### Table of effective electron mass and minimum direct gap, crystals that contain oxygen

We calculated effective electron mass and minimum direct gap for 12 crystals that contain oxygen. The runs used PBEsol+D3(BJ) in GPAW 26.7.0. Results are in the table. All geometries come from a prior relaxation with r2SCAN. Mean atomic mass is included for reference. It is derived from the formula alone.

```
crystal    structure  electron mass (mₑ)  mean atomic mass (u)  minimum direct gap (eV)
ZnGe2O3         C2/m                1.04                 43.11                    2.107
Si3SnO8        P-4m2                1.04                 27.58                    3.658
ZnPb2O3         C2/m                0.72                 87.96                    1.949
Si2GeSnO8         P3                0.71                 31.29                    3.032
Li8GeSnO8       Amm2                0.58                 20.83                    3.250
NaCdBO3         C2/c                0.43                 32.37                    2.052
RbCdCO3F       P-6m2                0.40                 39.55                    1.640
Na3LiO2        Pn-3m                0.37                 17.98                    2.479
SrSnO3        P6_3mc                0.36                 50.87                    2.398
MgGeO3           R32                0.31                 28.99                    3.172
KLaSn2O6      P4/mmm                0.21                 51.14                    2.060
ZnIn2SnO6         R3                0.17                 50.97                    1.297
```

The trend is negative. Crystals whose mean atomic mass is higher usually show a smaller minimum direct gap. SrSnO3 and NaCdBO3 do not fit. With 50.87 u against 32.37 u, SrSnO3 has the higher mean atomic mass. Its minimum direct gap, 2.398 eV, is nonetheless larger than that of NaCdBO3, 2.052 eV.